### Effective electron mass and effective hole mass across a set of crystals that contain germanium

Here are 17 crystals that contain germanium with their effective electron mass and effective hole mass. Every value comes from an HSE06 calculation in VASP 6.6.1.

\begin{tabular}{lrrr}
\hline
crystal & structure & electron mass (mₑ) & hole mass (mₑ) \\
\hline
GeSe2 & P4\_12\_12 & 0.56 & 0.76 \\
MgGeS3 & R-3 & 0.52 & 0.63 \\
GeSnS4 & P222\_1 & 0.46 & 0.72 \\
GeSiC2 & P3m1 & 0.38 & 0.55 \\
Si3GeC2 & Cmc2\_1 & 0.29 & 0.56 \\
ZnGeO3 & R-3 & 0.27 & 1.99 \\
MgGeN2 & R-3m & 0.22 & 0.94 \\
Ge3PbTe4 & R3m & 0.19 & 0.25 \\
GePb3Te4 & R3m & 0.16 & 0.50 \\
Zn2Ge2SbP3 & C2 & 0.15 & 0.22 \\
Ca6SiGeO2 & Fm-3m & 0.08 & 0.10 \\
Ga4SiGeSe2 & I-4 & 0.08 & 0.18 \\
MgGeSb2 & I-42d & 0.07 & 0.14 \\
Ga2GeSe & I-42d & 0.06 & 0.15 \\
Zn2GeSnAs4 & I-4 & 0.05 & 0.12 \\
CdGeAs2 & I-42d & 0.03 & 0.08 \\
ZnGeSb2 & I-42d & 0.03 & 0.07 \\
\hline
\end{tabular}

ZnGeO3 has the largest effective hole mass in the table, 1.99 mₑ, while ZnGeSb2 has the smallest, 0.07 mₑ. As the effective electron mass goes up, the effective hole mass mostly goes up with it. MgGeS3 breaks this: its effective electron mass is larger than that of ZnGeO3, 0.52 mₑ against 0.27 mₑ, yet its effective hole mass is smaller, 0.63 mₑ against 1.99 mₑ.